### Calculated density and volume per atom of crystals of space group C2/m

This table summarizes calculated values of density and volume per atom for 13 crystals of space group C2/m. Each value comes from BEEF-vdW, as implemented in VASP 6.6.1.

| crystal | density (g/cm³) | volume per atom (Å³) |
|---|---|---|
| Y2Si2Se7 | 4.078 | 29.1 |
| Y2Si2S7 | 2.787 | 24.8 |
| Zn6Se5S | 5.830 | 19.4 |
| Zn2SeS | 5.402 | 18.6 |
| Zn6SeS5 | 5.000 | 17.5 |
| La2Si2O7 | 4.463 | 15.1 |
| MoP2 | 5.932 | 14.7 |
| Al4CuRu | 5.291 | 14.3 |
| Al4NiCu | 4.510 | 14.1 |
| Ni2Pt2W | 16.526 | 13.9 |
| VP2 | 4.569 | 13.7 |
| Y2Si2O7 | 3.899 | 13.4 |
| NbGaO4 | 4.853 | 12.9 |

At one end of the range stands Y2Si2Se7, with a volume per atom of 29.1 Å³, and at the other NbGaO4, with 12.9 Å³. Knowing the volume per atom of a crystal in this set says little about its density. The density of a crystal is the mean atomic mass divided by the volume per atom. With the mass in u and the volume in Å³, multiplying by 1.6605 gives the density in g/cm³. The 3 crystals that contain yttrium have a mean volume per atom of 22.4 Å³, compared with 15.4 Å³ for the rest. Although the volume per atom of Ni2Pt2W (13.9 Å³) is close to that of VP2 (13.7 Å³), the density is quite different: 16.526 g/cm³ for Ni2Pt2W against 4.569 g/cm³ for VP2.